# Computed maximum atomic spin moment and defect formation energy for aluminium vacancies

Listed below are maximum atomic spin moment and defect formation energy of 10 aluminium vacancies. Every value was calculated with PBE using CP2K.

| crystal | crystal structure | defect | max. spin moment of an atom (μB) | defect formation energy (eV) |
|---|---|---|---|---|
| Al2Ga3InN6 | Cm | Al vacancy (site 1 of 2), cell of 35 atoms | 0.75 | 8.84 |
| AlInO3 | R3c | Al vacancy, cell of 39 atoms | 0.43 | 11.71 |
| AlGa2N3 | P3m1 | Al vacancy (site 1 of 2), cell of 35 atoms | 0.77 | 8.59 |
| Al2GaN3 | P3m1 | Al vacancy (site 2 of 4), cell of 47 atoms | 0.75 | 8.55 |
| ScAlN2 | P-4m2 | Al vacancy, cell of 31 atoms | 0.66 | 8.23 |
| Al5As3P2 | R3m | Al vacancy (site 3 of 5), cell of 69 atoms | 0.59 | 4.88 |
| ScAlSb2 | R3m | Al vacancy, cell of 27 atoms | 0.23 | 2.74 |
| AlGaO3 | R32 | Al vacancy, cell of 39 atoms | 0.45 | 11.57 |
| AlGa3O6 | R3 | Al vacancy, cell of 39 atoms | 0.46 | 11.71 |
| InAlN2 | R3m | Al vacancy, cell of 27 atoms | 0.70 | 8.07 |

For the 3 crystals that contain oxygen, the mean defect formation energy comes to 11.66 eV. The other crystals give a mean of 7.13 eV. In this table the defect formation energy and the maximum atomic spin moment show no clear relation.

Defect energies are given for neutral defects, with atoms exchanged with the pure elements.